Results for crystals of four elements: maximum atomic spin moment and density of states near the Fermi level

For 14 crystals of four elements, we calculated the maximum atomic spin moment and density of states near the Fermi level with PW91, using GPAW. The results are collected in the table below. We used structures that had previously been relaxed with PBEsol. The mean atomic mass in the table is not a calculated quantity. It follows directly from the chemical formula.

| crystal | structure | max. spin moment of an atom (μB) | DOS within 0.2 eV of the Fermi level (states/eV per atom) | mean atomic mass (u) |
|---|---|---|---|---|
| VMnB2O6 | R-3 | 4.02 | 0.4 | 22 |
| Sr2VFeO6 | P4/mmm | 2.65 | 0.3 | 38 |
| NbMn2RuO6 | R3 | 4.17 | 0.4 | 40 |
| VAlSe2O2 | Cmmm | 1.46 | 0.6 | 45 |
| Ca3TiAs2C | P-6m2 | 0.57 | 0.6 | 47 |
| CdCu2SnO4 | P-3m1 | 0.00 | 0.6 | 53 |
| Mn6GeSnC2 | P4/mmm | 1.07 | 0.7 | 54 |
| ZrRuPb2O6 | I4/m | 1.36 | 0.3 | 70 |
| CrFeRh4Ge2 | R-3m | 2.97 | 0.9 | 83 |
| Hf3Co3SiGe2 | P-62m | 0.19 | 0.7 | 98 |
| TaCo4Ir2W | Amm2 | 0.25 | 0.8 | 123 |
| Mn2Pt2SnSb | R3m | 3.60 | 0.4 | 123 |
| MnFePd3Pt3 | Amm2 | 3.67 | 0.8 | 127 |
| Pt2Re2SnSb | R3m | 1.37 | 1.0 | 167 |

The density of states near the Fermi level and the maximum atomic spin moment vary largely independently of each other across the table. Looking at the maximum atomic spin moment, the largest value belongs to NbMn2RuO6 (4.17 μB) and the smallest to CdCu2SnO4 (0.00 μB).